### Calculated maximum shift of a host atom and outward shift of the neighbours of point defects in crystals that contain germanium

The table below listed the maximum shift of a host atom and outward shift of the neighbours of 18 point defects in crystals that contain germanium, all calculated with Tersoff in LAMMPS.

\begin{tabular}{lrrrr}
\hline
crystal & crystal structure & defect & max. shift of a host atom (Å) & mean outward shift of neighbours (Å) \\
\hline
SiGe5 & R3 & Si-on-Ge antisite (site 5 of 6), cell of 24 atoms & 0.034 & -0.03 \\
Si7Ge3 & Imm2 & Ge-on-Si antisite (site 4 of 4), cell of 30 atoms & 0.034 & 0.03 \\
SiGe7 & Amm2 & Si-on-Ge antisite (site 2 of 5), cell of 32 atoms & 0.035 & -0.03 \\
SiGe2 & Imma & Si-on-Ge antisite (next to 2 Ge and 2 Si), cell of 30 atoms & 0.035 & -0.03 \\
SiGe & I-4m2 & Si-on-Ge antisite (next to 2 Ge and 2 Si), −0.8\% biaxial strain in the (001) plane, cell of 30 atoms & 0.035 & -0.03 \\
Si3Ge5 & P3m1 & Ge-on-Si antisite (site 2 of 3), cell of 32 atoms & 0.035 & 0.03 \\
SiGe11 & P3m1 & Si-on-Ge antisite (site 8 of 11), cell of 48 atoms & 0.036 & -0.03 \\
Si11Ge & P3m1 & Si-on-Ge antisite, cell of 48 atoms & 0.037 & -0.03 \\
Ge & P6\_3/mmc & Ge vacancy (site 2 of 2), cell of 71 atoms & 0.116 & 0.11 \\
Si3Ge13 & Cm & Ge vacancy (site 1 of 10), cell of 31 atoms & 0.121 & 0.10 \\
SiGe3 & R-3m & Ge vacancy (site 2 of 3), +1\% biaxial strain in the (0001) plane, cell of 31 atoms & 0.163 & 0.13 \\
Si5Ge2 & R3m & Ge vacancy (site 3 of 4), cell of 41 atoms & 0.168 & 0.16 \\
Si2Ge & C2/m & Ge vacancy (next to 2 Ge and 2 Si), cell of 23 atoms & 0.212 & 0.11 \\
Si5Ge7 & R3 & Si vacancy (site 3 of 5), cell of 23 atoms & 0.212 & 0.15 \\
Si9Ge & R3m & Si vacancy (site 3 of 9), cell of 29 atoms & 0.242 & 0.14 \\
Si5Ge & I-4m2 & Si vacancy (site 2 of 3), cell of 29 atoms & 0.244 & 0.22 \\
Si7Ge & Pm & Si vacancy (site 3 of 7), cell of 31 atoms & 0.248 & 0.20 \\
Si5Ge3 & P3m1 & Si vacancy (site 4 of 5), cell of 31 atoms & 0.766 & 0.61 \\
\hline
\end{tabular}

Crystals with a larger outward shift of the neighbours mostly had a larger maximum shift of a host atom as well, though the tendency was not strict. One exception was the Ge-on-Si antisite in Si7Ge3. Its outward shift of the neighbours of 0.03 Å was larger than the −0.03 Å of the Si-on-Ge antisite in SiGe11, but its maximum shift of a host atom of 0.034 Å was smaller than the 0.036 Å of the Si-on-Ge antisite in SiGe11.